This report covers 10 crystals that contain barium. Their mean nearest-neighbour distance, transverse speed of sound and density of states near the Fermi level were obtained from PBEsol calculations carried out in the unnamed plane-wave code and are given in the following table.

| crystal | structure | mean nearest-neighbour distance (Å) | transverse speed of sound (km/s) | DOS within 0.2 eV of the Fermi level (states/eV per atom) |
|---|---|---|---|---|
| Ba2TiRuO6 | P4/mmm | 2.1372 | 3.863 | 0.385 |
| Ba2TiRuO6 | Fm-3m | 2.1431 | 3.911 | 0.268 |
| BaSrTiNbO6 | F-43m | 2.1536 | 4.173 | 0.203 |
| Ba2TaRuO6 | Fm-3m | 2.1653 | 3.407 | 0.351 |
| Ba2ZrTaO6 | Fm-3m | 2.2055 | 3.497 | 0.190 |
| Ba2Fe2Se2OF2 | I4/mmm | 2.4323 | 2.393 | 0.397 |
| BaPdSiGe2 | I4mm | 2.6676 | 2.565 | 0.379 |
| BaZn3Ga | I4mm | 2.7645 | 1.889 | 0.599 |
| BaAlGe | P-6m2 | 2.8552 | 2.758 | 0.564 |
| BaLi5 | P6/mmm | 3.1443 | 1.653 | 0.837 |

In general, the higher the transverse speed of sound, the lower the density of states near the Fermi level, with some exceptions. One departure from the trend concerns Ba2TiRuO6 (P4/mmm) and Ba2TaRuO6. With a transverse speed of sound of 3.863 km/s, Ba2TiRuO6 (P4/mmm) lies above Ba2TaRuO6 at 3.407 km/s, but its density of states near the Fermi level, 0.385 states/eV per atom, is higher than that of Ba2TaRuO6, 0.351 states/eV per atom. Of the crystals in the table, BaLi5 has the highest density of states near the Fermi level, at 0.837 states/eV per atom, and Ba2ZrTaO6 the lowest, at 0.190 states/eV per atom.